Computed values for crystals that contain iron: degree of spin polarisation near the Fermi level and density of states near the Fermi level

Below, the degree of spin polarisation near the Fermi level and density of states near the Fermi level of 8 crystals that contain iron are shown. These values were obtained from PW91 calculations in SIESTA 5.4.2. Before these calculations, the structures had been relaxed with PBEsol. The mean atomic mass is fixed by the formula. It is not obtained from the calculations.

| crystal | structure | degree of spin polarisation (%) | mean atomic mass (u) | DOS within 0.2 eV of the Fermi level (states/eV per atom) |
|---|---|---|---|---|
| FeNi3 | R-3m | 70.4 | 58.0 | 1.13 |
| FeNi3 | Cmmm | 69.7 | 58.0 | 1.00 |
| Fe2Co3Pt3 | R-3m | 67.6 | 109.2 | 0.97 |
| MnFe3 | P4/mmm | 42.3 | 55.6 | 0.93 |
| La2VFeS6 | Fm-3m | 12.1 | 57.7 | 0.83 |
| FeGe | P2_13 | 72.9 | 64.2 | 0.82 |
| FeCoNi2 | Pmmm | 62.3 | 58.0 | 0.81 |
| BaFe2SnO6 | P4/mmm | 9.1 | 46.4 | 0.39 |

Crystals with a higher mean atomic mass mostly have a higher degree of spin polarisation near the Fermi level as well. This is a tendency, not a strict rule. Fe2Co3Pt3 is an exception. Its mean atomic mass is higher than that of FeNi3 (R-3m) (109.2 u against 58.0 u). Yet its degree of spin polarisation near the Fermi level, 67.6 %, is lower than that of FeNi3 (R-3m), 70.4 %. The degree of spin polarisation near the Fermi level ranges from 9.1 % for BaFe2SnO6 to 72.9 % for FeGe.